For 7 films with (11-20) faces the table gives electron affinity, minimum direct gap, surface energy and ionisation energy, each value calculated at the r2SCAN+D3(BJ) level with the unnamed code.

```
crystal,crystal structure,film,electron affinity (eV),minimum direct gap (eV),surface energy (J/m²),ionisation energy (eV)
GaHgSbTe(11-20),R3m,6.6 Å,4.5,0.879,0.437,5.042
Al2SbP(11-20),R3m,18.5 Å,4.3,1.144,0.755,4.918
GaInS3(11-20),R3c,6.4 Å,4.9,1.655,0.537,6.516
ZnAlInO4(11-20),R3m,4.9 Å,4.1,1.795,1.599,5.849
Li5NCl2(11-20),R-3m,7.2 Å,1.5,2.020,0.694,3.542
KYS2(11-20),R-3m,6.1 Å,2.3,2.159,0.982,4.448
ScAlO3(11-20),R3c,5.1 Å,2.5,4.166,1.843,6.715
```

ScAlO3(11-20) comes out with the highest surface energy in the table, 1.843 J/m², while GaHgSbTe(11-20) has the lowest, 0.437 J/m². Looking across the table, a larger minimum direct gap tends to come with a higher surface energy. The tendency does not hold for every pair. GaInS3(11-20) has the larger minimum direct gap (1.655 eV against 1.144 eV for Al2SbP(11-20)), yet its surface energy of 0.537 J/m² is lower than that of Al2SbP(11-20), at 0.755 J/m². The mean surface energy is 1.399 J/m² for the 3 crystals that contain aluminium and 0.662 J/m² for all the rest.